The table below lists the distance to the site's neighbours and gap between filled and empty levels of 10 point defects in crystals that contain zirconium, which I calculated with r2SCAN in the unnamed code.

| crystal | crystal structure | defect | mean distance to neighbours (Å) | gap between filled and empty levels (eV) |
|---|---|---|---|---|
| ZrTiPb2O6 | P4mm | V-doped, cell of 40 atoms | 1.67 | 1.323 |
| ScZrAgS4 | Imma | O-doped, cell of 28 atoms | 2.30 | 0.871 |
| ZrS3 | – | 16.7% Cl, sheet | 2.56 | 0.000 |
| Ba4Zr3O10 | I4/mmm | Cs-doped, cell of 34 atoms | 2.99 | 0.000 |
| ZrTiSe4 | – | Cl-doped, sheet, cell of 36 atoms | 2.69 | 0.000 |
| ZrHfTi2O8 | Cmm2 | 25% V | 1.96 | 0.669 |
| ZrSiO4 | C2 | 16.7% Ga | 1.85 | 1.478 |
| BaZrO3 | cubic perovskite | Br-doped, cell of 40 atoms | 2.52 | 0.000 |
| ZrSO | P4/nmm | Lu-doped, cell of 24 atoms | 2.26 | 0.000 |
| Ba2ZrSnO6 | Fm-3m | Al-doped, cell of 40 atoms | 1.99 | 0.000 |

- Of all entries, Cs-doped Ba4Zr3O10 shows the largest distance to the site's neighbours (2.99 Å), while V-doped ZrTiPb2O6 shows the smallest distance to the site's neighbours (1.67 Å).
- Crystals with a larger gap between filled and empty levels tend to have a smaller distance to the site's neighbours, though not in every case.
- I find that O-doped ScZrAgS4 and Al-doped Ba2ZrSnO6 break the tendency. O-doped ScZrAgS4 has the larger gap between filled and empty levels (0.871 eV to 0.000 eV), while its distance to the site's neighbours, 2.30 Å, is larger than that of Al-doped Ba2ZrSnO6, 1.99 Å.